We calculated the densities for 9 crystals that contain tantalum with PBE in VASP. The results are given in the table. We obtained the mean atomic mass from the formula of each crystal, not from the calculations.

```
crystal	structure	density (g/cm³)	mean atomic mass (u)
Ta3Br2	P6/mmm	9.04	140.5
Sr3Sc4Ta	P-43m	3.91	78.0
BaTa2	fluorite	10.64	166.4
Ta2SiI2	P4/mmm	8.06	128.8
TaPtS4	F-43m	8.84	84.0
Zr2TaGe2	P4/mmm	6.22	101.7
Ta4Mo	P4/mmm	8.75	163.9
TaBr	rock salt	10.83	130.4
TaAl2N3	Cmc2_1	6.38	46.2
```

Reading down the column, we found the highest density for TaBr (10.83 g/cm³) and the lowest density for Sr3Sc4Ta (3.91 g/cm³). As a rule, though not without exceptions, the crystals with the higher density were also those with the higher mean atomic mass.

One exception was TaPtS4. Its density of 8.84 g/cm³ was higher than the 8.06 g/cm³ of Ta2SiI2, but its mean atomic mass of 84.0 u was lower than the 128.8 u of Ta2SiI2. Although the atoms of Ta2SiI2 were heavier on average, Ta2SiI2 had the lower density. This followed from the volume per atom, 26.52 Å³ for Ta2SiI2 and 15.78 Å³ for TaPtS4. Density is mean atomic mass over volume per atom, and the difference in volume outweighed the difference in mass. The crystals TaPtS4 and Ta4Mo had nearly the same density, 8.84 g/cm³ and 8.75 g/cm³, but clearly different mean atomic masses, 84.0 u and 163.9 u.